# Calculated band gaps of crystals that contain lead

For 7 crystals that contain lead, the band gaps were determined by calculation. The method was PBE+D3 and the code was GPAW. All structures had been optimised with PBE before the present calculations. The column for mean atomic mass is taken from the formula and is not a result of the calculations.

\begin{tabular}{lrr}
\hline
crystal & mean atomic mass (u) & band gap (eV) \\
\hline
Cs2Pb2Cl5F (Amm2) & 87.65 & 2.478 \\
CsPbCl3 (Amm2) & 89.29 & 2.333 \\
GePb3C2 (P3m1) & 119.71 & 0.000 \\
CsPbCl2F (Cmmm) & 86.00 & 2.361 \\
ZnHgPbTe3 (P3m1) & 142.66 & 0.573 \\
Au2PbS3 (Cc) & 116.22 & 0.375 \\
GePb3C2 (P2\_1) & 119.71 & 0.000 \\
\hline
\end{tabular}

A larger band gap is, for the most part, accompanied by a lower mean atomic mass. ZnHgPbTe3 and GePb3C2 (P3m1) run counter to this tendency. The band gap of ZnHgPbTe3 (0.573 eV) exceeds that of GePb3C2 (P3m1) (0.000 eV), whereas the mean atomic mass of ZnHgPbTe3 (142.66 u) is higher than that of GePb3C2 (P3m1) (119.71 u). It is well established that PBE+D3 tends to underestimate band gaps relative to experiment.